### A table of formation energy and effective electron mass for crystals that contain aluminium

This table gives calculated values of formation energy and effective electron mass for 16 crystals that contain aluminium. The calculations were done with SCAN in VASP.

```
crystal	structure	formation energy (eV/atom)	electron mass (mₑ)
ScAlIn2O6	Cm	-2.6117	0.322
Al2SbAs	P-4m2	-0.3666	0.172
AlB2PN2	P3m1	-0.7538	0.395
Y2Sc5AlN8	C222	-1.9449	0.255
ScAl2InO6	Cm	-3.0112	0.474
Al4SbAs2P	Pm	-0.4907	0.290
SrZrAl2O6	I-42m	-3.4016	1.212
AlIn5N6	P31m	-0.3463	0.076
Al2Ga2SbAs3	Cmm2	-0.3776	0.082
LaTiAlPbO6	F-43m	-3.1470	1.510
AlGaIn2N4	I-4	-0.5995	0.143
LaTiAlGeO6	F-43m	-2.9774	0.430
Al6Sb3As2P	P31m	-0.3622	0.147
BaZrAl2O6	P4/mmm	-3.2641	0.646
SrAlSnH	P3m1	-0.5357	0.272
La2YAlO6	P3m1	-3.4075	0.633
```

Of the crystals in the table, LaTiAlPbO6 has the largest effective electron mass, at 1.510 mₑ, and AlIn5N6 has the smallest, at 0.076 mₑ. There is a tendency here: the higher the formation energy, the smaller the effective electron mass. It does not hold for every pair. Compared with La2YAlO6, LaTiAlPbO6 has the higher formation energy (-3.1470 eV/atom against -3.4075 eV/atom), yet its effective electron mass of 1.510 mₑ is larger than the 0.633 mₑ of La2YAlO6.